Work function, surface energy, mean nearest-neighbour distance and band gap across films that contain zinc

The table holds calculated work function, surface energy, mean nearest-neighbour distance and band gap for 7 films that contain zinc. All runs used PBE in SIESTA.

<table>
<tr><th>crystal</th><th>crystal structure</th><th>film</th><th>work function (eV)</th><th>surface energy (J/m²)</th><th>mean nearest-neighbour distance (Å)</th><th>band gap (eV)</th></tr>
<tr><td>ZnO(110)</td><td>rock salt</td><td>10.7 Å</td><td>4.63</td><td>1.78</td><td>2.0950</td><td>0.000</td></tr>
<tr><td>MgZn2CdO4(010)</td><td>Amm2</td><td>4.0 Å</td><td>4.94</td><td>2.63</td><td>1.9748</td><td>0.000</td></tr>
<tr><td>MgZn2O3(001)</td><td>Immm</td><td>4.5 Å</td><td>5.20</td><td>1.95</td><td>2.1089</td><td>0.000</td></tr>
<tr><td>ZnAl2(10-10)</td><td>CdI2 type</td><td>9.7 Å</td><td>3.92</td><td>0.97</td><td>2.7121</td><td>0.000</td></tr>
<tr><td>Mg2Zn(001)</td><td>C2/c</td><td>12.5 Å</td><td>3.38</td><td>0.70</td><td>2.9242</td><td>0.000</td></tr>
<tr><td>Ti2ZnSn(110)</td><td>Pmmm</td><td>11.8 Å</td><td>3.89</td><td>1.30</td><td>2.8151</td><td>0.000</td></tr>
<tr><td>ZnSiP2(11-20)</td><td>R3m</td><td>5.7 Å</td><td>5.22</td><td>0.69</td><td>2.2612</td><td>0.000</td></tr>
</table>

Crystals with a larger mean nearest-neighbour distance mostly have a lower surface energy, though not in every case. I note an exception in Ti2ZnSn(110) and ZnSiP2(11-20). The mean nearest-neighbour distance is 2.8151 Å for Ti2ZnSn(110) and 2.2612 Å for ZnSiP2(11-20), and the surface energy is 1.30 J/m² and 0.69 J/m², so the surface energy of Ti2ZnSn(110) is higher. Mean surface energy: 2.12 J/m² for the 3 crystals that contain oxygen, 0.92 J/m² for all others. The highest surface energy in the table belongs to MgZn2CdO4(010), at 2.63 J/m², and the lowest to ZnSiP2(11-20), at 0.69 J/m².